# Data memo: volume per atom and density of crystals that contain tin

Calculations with PBEsol in VASP gave the volume per atom and density shown below for 12 crystals that contain tin. The mean atomic mass is given for reference. It comes from the formula, not from the calculations.

```
crystal      structure  volume per atom (Å³)  mean atomic mass (u)  density (g/cm³)
Rb2SnI6          Fm-3m                  41.9                 116.8            4.632
InPd2Sn         P4/mmm                  17.6                 111.6           10.537
Ni3AuSn4          P2/m                  18.0                 106.0            9.759
CdSnTeS         P4/mmm                  25.6                  97.7            6.326
Mg2AuSn          F-43m                  20.4                  91.1            7.420
ZnSnSe2             Pm                  25.7                  85.5            5.524
Ge2SnSe3          Immm                  23.1                  83.5            5.994
Sn3P2N2         P2_1/m                  20.0                  63.7            5.303
CdSnO3              Cm                  12.5                  55.8            7.388
ZnSnN2           P-6m2                  12.8                  53.0            6.877
TiCd2SnO6           R3                  12.4                  48.7            6.508
CaMg5GeSnO2       Amm2                  16.6                  38.5            3.860
```

The volume per atom ranges from 12.4 Å³ for TiCd2SnO6 to 41.9 Å³ for Rb2SnI6. Crystals with a larger volume per atom mostly have a higher mean atomic mass as well. ZnSnSe2 departs from the tendency relative to InPd2Sn: a larger volume per atom (25.7 Å³ against 17.6 Å³) with a lower mean atomic mass (85.5 u against 111.6 u). The comparison of Ge2SnSe3 with Ni3AuSn4 gives another exception. The values of volume per atom are 23.1 Å³ for Ge2SnSe3 and 18.0 Å³ for Ni3AuSn4, and those of mean atomic mass are 83.5 u and 106.0 u. The volume per atom of Ge2SnSe3 is thus larger, while its mean atomic mass is lower.